# Band gaps for a set of crystals that contain gallium

For 12 crystals that contain gallium, we calculated the band gaps with revPBE+D3(BJ), using CP2K. The results are collected in the table. The crystal structures were relaxed beforehand with PBE+D3(BJ), a different method from the one used for these calculations. The mean atomic mass in the table is not a result of the calculations. It follows directly from the chemical formula.

```
crystal            mean atomic mass (u)  band gap (eV)
Ga2SeS (R3m)                      62.62            1.1
Ga6TeSe3S2 (P321)                 70.58            1.1
Ga2SeS (P-6m2)                    62.62            1.0
Ga7InSe7S (P3m1)                  74.23            0.8
Ga6Te2Se3S (P321)                 78.54            0.7
Ga4TeSe3 (P3m1)                   80.43            0.5
Ga3In3Te2Se4 (Cm)                 93.73            0.4
GaIn3Se4 (Pm)                     91.26            0.4
GaIn3Se4 (Cm)                     91.26            0.4
Ga2TeSe (P-6m2)                   86.50            0.2
GaAuS2 (R3m)                      82.70            0.0
GaIn5Bi5Sb (Pmm2)                150.87            0.0
```

Among the crystals in the table, 6 contain sulfur. Their mean band gap is 0.8 eV, compared with 0.3 eV for all others. In most cases, the crystals whose band gap is larger are those whose mean atomic mass is lower. One exception is Ga3In3Te2Se4, whose band gap of 0.4 eV is larger than the 0.0 eV of GaAuS2, whilst its mean atomic mass, 93.73 u, is higher than 82.70 u. As a rule, revPBE+D3(BJ) gives band gaps smaller than those found in measurements.